The following table reports the Young's modulus, Debye temperature, longitudinal speed of sound and Poisson's ratio of 10 crystals that contain vanadium. All values were computed at the MACE-MPA-0 level with MACE.

\begin{tabular}{lrrrr}
\hline
crystal & Young's modulus (GPa) & elastic Debye temperature (K) & longitudinal speed of sound (km/s) & Poisson's ratio \\
\hline
V3C2 (Pnma) & 341.1 & 722 & 9.036 & 0.322 \\
VMnAlB2 (C2/m) & 342.5 & 790 & 8.697 & 0.240 \\
VSnO4 (P-42\_1m) & 228.5 & 580 & 7.479 & 0.311 \\
TiV2W3N6 (Imm2) & 412.1 & 583 & 7.038 & 0.308 \\
Zr3HfV2N6 (P-3m1) & 280.5 & 551 & 6.881 & 0.293 \\
ZrVN (Pmn2\_1) & 166.1 & 434 & 6.347 & 0.347 \\
Ta2V3CN4 (P3m1) & 236.1 & 465 & 6.250 & 0.353 \\
HfV2NiSi4 (Pm) & 126.5 & 365 & 5.643 & 0.365 \\
VW2Ge6 (C2/m) & 287.8 & 454 & 5.508 & 0.183 \\
HfV2Co2 (I4/mmm) & 98.3 & 272 & 4.538 & 0.385 \\
\hline
\end{tabular}

The data suggest that the Young's modulus is generally higher in crystals whose Debye temperature is higher. An exception is VSnO4: its Debye temperature (580 K) is higher than that of VW2Ge6 (454 K), yet its Young's modulus (228.5 GPa) is lower than that of VW2Ge6 (287.8 GPa). The highest Young's modulus in the table is that of TiV2W3N6, at 412.1 GPa, whereas HfV2Co2, at 98.3 GPa, has the lowest. The mean Young's modulus is 168.4 GPa for the 3 crystals that contain hafnium and 287.7 GPa for the rest of the set. Although VSnO4 and TiV2W3N6 have nearly the same Debye temperature (580 K and 583 K), their Young's modulus differs markedly (228.5 GPa and 412.1 GPa).